## Shear modulus, elastic constant C12 and formation energy across crystals of space group I4_1md

For 9 crystals of space group I4_1md, we calculated the shear modulus, elastic constant C12 and formation energy with SevenNet-0, using SevenNet 0.13.0, and collect the results here. Mean atomic masses come from the chemical formulas, not from the calculations.

| crystal | mean atomic mass (u) | shear modulus (GPa) | C12 (GPa) | formation energy (eV/atom) |
|---|---|---|---|---|
| LaAuSi | 121.3 | 21 | 69.5 | −0.8474 |
| TaAs | 127.9 | 49 | 181.4 | −0.4764 |
| Al2TeS2 | 49.1 | 15 | 7.4 | −0.9221 |
| CrMoB2 | 42.4 | 87 | 223.4 | −0.5751 |
| NbAs | 83.9 | 46 | 160.9 | −0.6101 |
| YTaO4 | 55.6 | 61 | 16.0 | −3.2090 |
| NbP | 61.9 | 69 | 158.6 | −0.9620 |
| TiMoB2 | 41.4 | 101 | 195.8 | −0.8855 |
| FeMoB2 | 43.4 | 56 | 182.8 | −0.4799 |

- Of all entries, CrMoB2 has the highest elastic constant C12, at 223.4 GPa, and Al2TeS2 the lowest, at 7.4 GPa.
- Crystals with a higher elastic constant C12 tend to have a higher shear modulus as well.
- NbAs runs against this trend: its elastic constant C12 is higher than that of YTaO4 (160.9 GPa against 16.0 GPa), yet its shear modulus, at 46 GPa, is lower than the 61 GPa of YTaO4.